Crystals that contain chlorine: mean nearest-neighbour distance and formation energy

The mean nearest-neighbour distance and formation energy in the following table were computed in UPET with PET-MAD-S 1.6, for 16 crystals that contain chlorine.

| crystal | structure | mean nearest-neighbour distance (Å) | formation energy (eV/atom) |
|---|---|---|---|
| Pb2SbCl | P4/mmm | 3.12 | -0.402 |
| CsSrBrCl2 | P4/mmm | 3.10 | -2.555 |
| TlPbCl3 | Pnma | 2.96 | -1.342 |
| CsRbTlSbCl6 | F-43m | 2.95 | -1.574 |
| Cs2Cd2Br3Cl3 | R-3m | 2.91 | -1.688 |
| Cs2LiLaCl6 | P4/mmm | 2.88 | -2.427 |
| NaCl | rock salt | 2.80 | -2.108 |
| Sr2NCl | R-3m | 2.75 | -1.710 |
| Na5LiBr2Cl4 | C2 | 2.74 | -2.018 |
| La2AsClF2 | P4mm | 2.70 | -3.180 |
| Li4AgBr2Cl3 | Immm | 2.62 | -1.690 |
| K2PtCl4 | P4/mmm | 2.58 | -1.601 |
| NaBr2Cl | P4/mmm | 2.56 | -1.075 |
| Li2ClF | P4/mmm | 2.30 | -2.450 |
| ZnSiCl6 | P-3 | 2.25 | -1.167 |
| Pd2NCl | P4_2 | 1.98 | 0.311 |

Comparing the formation energy with the mean nearest-neighbour distance, there is no clear relation between them for this set of crystals. The formation energy is almost the same for Cs2LiLaCl6 and Li2ClF, -2.427 eV/atom and -2.450 eV/atom, while the mean nearest-neighbour distance differs clearly, 2.88 Å against 2.30 Å. Calculations of this kind don't show whether all of these crystals can be made, and some of them exist only on paper.